**Calculated formation energy and mean nearest-neighbour distance for crystals that contain sulfur**

We look at 13 crystals that contain sulfur in this table. The formation energy and mean nearest-neighbour distance were calculated with PBE+D3(BJ), using VASP.

```
crystal      structure  formation energy (eV/atom)  mean nearest-neighbour distance (Å)
Zr4HfTa3S16       P3m1                     −1.4373                                 2.52
VW3S8             Imm2                     −0.9549                                 2.38
ZrW3Se2S6         Imm2                     −0.9219                                 2.45
HfSnTeS3            Pm                     −0.9014                                 2.60
NbV3Se4S4        P-6m2                     −0.8838                                 2.43
ReMo3Se4S4          Pm                     −0.6936                                 2.44
W2TeS3           P-6m2                     −0.6700                                 2.49
TiSn4S10          C2/m                     −0.6678                                 2.53
ReWSeS3             Cm                     −0.5803                                 2.41
PtSn3S8           C2/m                     −0.5159                                 2.50
LiRu3S6          P-3m1                     −0.5019                                 2.37
Pt2Se3S           P2/m                     −0.3944                                 2.47
Sb4Se3S3        P2_1/m                     −0.3212                                 2.60
```

Sb4Se3S3 has the highest formation energy in the table, at −0.3212 eV/atom. Zr4HfTa3S16 has the lowest formation energy, at −1.4373 eV/atom. Sort the crystals by the mean nearest-neighbour distance, and the formation energy shows no clear pattern.